## Table of band gap, effective hole mass and mean nearest-neighbour distance for crystals that contain oxygen

For each of the 13 crystals that contain oxygen below, the band gap, effective hole mass and mean nearest-neighbour distance were calculated with PBE, using VASP 6.6.1.

```
crystal	structure	band gap (eV)	hole mass (mₑ)	mean nearest-neighbour distance (Å)
LaH3O3	P6_3/m	3.7	1.07	1.2020
ZnCO3	R-3c	3.6	1.76	1.4676
HfSi2SnO8	P3	3.3	1.59	1.7546
Li7AgO4	R-3m	2.2	2.11	1.8316
Al4BiAs3O12	R3m	3.4	1.47	1.8560
NaScTi2O6	I-42m	2.1	1.05	2.0340
KScSn2O6	Amm2	0.9	1.63	2.1136
Ba2Ta2O7	Fd-3m	1.1	1.12	2.1285
La2YNbO7	Ama2	3.0	1.76	2.1301
BaSn2PbO6	I-42m	1.2	1.79	2.2227
Sr3CaPtO6	R-3c	2.3	1.70	2.2325
Na2Sb2SeO3	Imm2	1.1	0.78	2.2989
Ca4S3O	Pm-3m	2.2	0.79	2.7738
```

The largest effective hole mass here belongs to Li7AgO4 (2.11 mₑ), and the smallest to Na2Sb2SeO3 (0.78 mₑ). Within this set, the effective hole mass and the mean nearest-neighbour distance vary largely independently of each other. LaH3O3 and NaScTi2O6 have almost the same effective hole mass (1.07 mₑ and 1.05 mₑ) but clearly different values of mean nearest-neighbour distance (1.2020 Å and 2.0340 Å).